Calculated effective electron mass and bulk modulus of crystals that contain scandium

This table covers 8 crystals that contain scandium. The columns give effective electron mass and bulk modulus, calculated with r2SCAN in VASP 6.6.1.

```
crystal        structure  electron mass (mₑ)  bulk modulus (GPa)
Sc2GaN3           I4/mmm                0.30               209.7
YSc2InN4            P2/m                0.33               191.4
Sc3GaN4             C2/m                0.36               213.6
ScN             P6_3/mmc                0.40               171.0
ScAl2N3            I-4m2                0.49               186.7
ScGaAg2S4          I-42m                1.06                65.5
ScPtSb      half-Heusler                1.11               124.4
Sc2AgAsSe2         I-4m2                1.15                53.9
```

Sc3GaN4 has the highest bulk modulus in the table, 213.6 GPa. The lowest bulk modulus belongs to Sc2AgAsSe2, with 53.9 GPa. A larger effective electron mass mostly goes with a lower bulk modulus. Sc3GaN4 does not follow this. Its effective electron mass is larger than that of Sc2GaN3, 0.36 mₑ against 0.30 mₑ. Yet its bulk modulus is higher: 213.6 GPa against 209.7 GPa. The crystals that contain nitrogen number 5. Their bulk modulus is 194.5 GPa on average, against 81.3 GPa for the others.